Mean nearest-neighbour distance, c-axis Drude plasma energy and product of resistivity and mean free path of crystals of three elements

Below are the mean nearest-neighbour distance, c-axis Drude plasma energy and product of resistivity and mean free path of 8 crystals of three elements. We calculated them with r2SCAN, using the unnamed code.

```
crystal           mean nearest-neighbour distance (Å)  c-axis Drude plasma energy (eV)  resistivity × mean free path (×10⁻¹⁶ Ω m²)
In2AuSn (P-6m2)                                 2.942                            8.594                                         9.3
Ti3Zn2W (P4/mmm)                                2.718                            2.036                                        14.0
In3NiPd (P3m1)                                  2.694                            4.500                                        15.1
Cu2AgPt (I-4m2)                                 2.673                            6.738                                         9.4
In2Ni3Cu (P-6m2)                                2.497                            5.090                                        14.2
ZrTaC2 (P4/mmm)                                 2.284                            6.761                                        10.0
Zr2HfN3 (P-3m1)                                 2.266                            7.987                                         7.4
ZrWC2 (P-6m2)                                   2.221                            4.297                                        26.7
```

Crystals with a larger product of resistivity and mean free path tend to have a lower c-axis Drude plasma energy. The rule is not strict. In3NiPd and Ti3Zn2W break the pattern. With 15.1 ×10⁻¹⁶ Ω m² against 14.0 ×10⁻¹⁶ Ω m², In3NiPd has the larger product of resistivity and mean free path. Its c-axis Drude plasma energy of 4.500 eV is higher than the 2.036 eV of Ti3Zn2W. Compare Ti3Zn2W and In2Ni3Cu. The product of resistivity and mean free path is nearly equal, 14.0 ×10⁻¹⁶ Ω m² against 14.2 ×10⁻¹⁶ Ω m², but the c-axis Drude plasma energy is not: 2.036 eV for Ti3Zn2W, 5.090 eV for In2Ni3Cu.